### Table of crystals that contain tellurium with their computed Fermi velocities

What you see in the table are the Fermi velocities of 8 crystals that contain tellurium, calculated with revPBE using GPAW. The crystal structures were relaxed beforehand with PBEsol, and these calculations start from those structures. The mean atomic mass is just the formula's atomic masses averaged, so it is not an output of the calculations.

```
crystal    structure  mean Fermi velocity (×10⁵ m/s)  mean atomic mass (u)
InAuTe2         P3m1                           3.261                141.75
InTe     zinc blende                           4.020                121.21
AuBiTe2         P3m1                           4.426                165.29
CrCdTe2          R3m                           3.553                104.90
Ga2TeSe         R-3m                           9.448                 86.50
MnTe       NiAs type                           3.416                 91.27
InTe       CsCl type                           7.949                121.21
AuSbTe2         P3m1                           4.230                143.48
```

Knowing the mean atomic mass of a crystal here doesn't let you guess its Fermi velocity. There is no clear pattern between them. The Fermi velocity spans from 3.261 ×10⁵ m/s for InAuTe2 up to 9.448 ×10⁵ m/s for Ga2TeSe.